**A table of isotopically pure lattice thermal conductivity at 300 K and volume per atom for crystals of two elements**

We calculated the isotopically pure lattice thermal conductivity at 300 K and volume per atom of 12 crystals of two elements with PET-MAD-S 1.6+D3(BJ). The calculations used UPET. The table gives the results.

| crystal | structure | lattice thermal conductivity at 300 K, single isotopes (W/(m K)) | volume per atom (Å³) |
|---|---|---|---|
| BP | wurtzite | 481.61 | 11.574 |
| AlP | wurtzite | 121.22 | 20.313 |
| AlP | zinc blende | 121.03 | 20.238 |
| GaP | wurtzite | 118.19 | 19.939 |
| MoSe2 | P6_3/mmc | 44.00 | 20.727 |
| AlSb | zinc blende | 43.59 | 29.110 |
| Li2O | antifluorite | 35.67 | 7.734 |
| AlF3 | R-3c | 20.41 | 10.500 |
| SbP5 | Cm | 11.36 | 21.364 |
| LiO | P6_3/mmc | 8.78 | 7.679 |
| K2O | antifluorite | 4.56 | 20.929 |
| MgTe | NiAs type | 4.14 | 25.705 |

BP has the highest isotopically pure lattice thermal conductivity at 300 K, 481.61 W/(m K). MgTe has the lowest isotopically pure lattice thermal conductivity at 300 K, 4.14 W/(m K). The isotopically pure lattice thermal conductivity at 300 K does not follow the volume per atom in any clear way here.